Calculations with PBE, carried out in SIESTA 5.4.2, yielded the work function, mean nearest-neighbour distance and density of states near the Fermi level of the 7 films with (001) faces that contain gold shown in the table.

```json
[
  {"crystal": "Sr2AuC(001)", "crystal structure": "Cmcm", "film": "10.0 Å", "work function (eV)": 2.225, "mean nearest-neighbour distance (Å)": 2.740, "DOS within 0.2 eV of the Fermi level (states/eV per atom)": 1.160},
  {"crystal": "Zn2Au3(001)", "crystal structure": "–", "film": "7 Å, Zn at the surface", "work function (eV)": 3.558, "mean nearest-neighbour distance (Å)": 2.690, "DOS within 0.2 eV of the Fermi level (states/eV per atom)": 0.417},
  {"crystal": "InAuSn(001)", "crystal structure": "C2/m", "film": "11.6 Å", "work function (eV)": 3.911, "mean nearest-neighbour distance (Å)": 2.882, "DOS within 0.2 eV of the Fermi level (states/eV per atom)": 0.455},
  {"crystal": "Cu2Au3(001)", "crystal structure": "–", "film": "7 Å, Cu at the surface", "work function (eV)": 4.432, "mean nearest-neighbour distance (Å)": 2.630, "DOS within 0.2 eV of the Fermi level (states/eV per atom)": 0.308},
  {"crystal": "Ag2Au3(001)", "crystal structure": "–", "film": "7 Å, Ag at the surface", "work function (eV)": 3.937, "mean nearest-neighbour distance (Å)": 2.854, "DOS within 0.2 eV of the Fermi level (states/eV per atom)": 0.266},
  {"crystal": "AuPt3(001)", "crystal structure": "C2/c", "film": "4.6 Å", "work function (eV)": 5.610, "mean nearest-neighbour distance (Å)": 2.735, "DOS within 0.2 eV of the Fermi level (states/eV per atom)": 1.482},
  {"crystal": "Au2Pd(001)", "crystal structure": "I4/mmm", "film": "11.8 Å", "work function (eV)": 4.777, "mean nearest-neighbour distance (Å)": 2.797, "DOS within 0.2 eV of the Fermi level (states/eV per atom)": 0.383}
]
```

No clear relation between the work function and the mean nearest-neighbour distance is apparent in this table. The largest mean nearest-neighbour distance in the table is found for InAuSn(001) (2.882 Å), the smallest for Cu2Au3(001) (2.630 Å).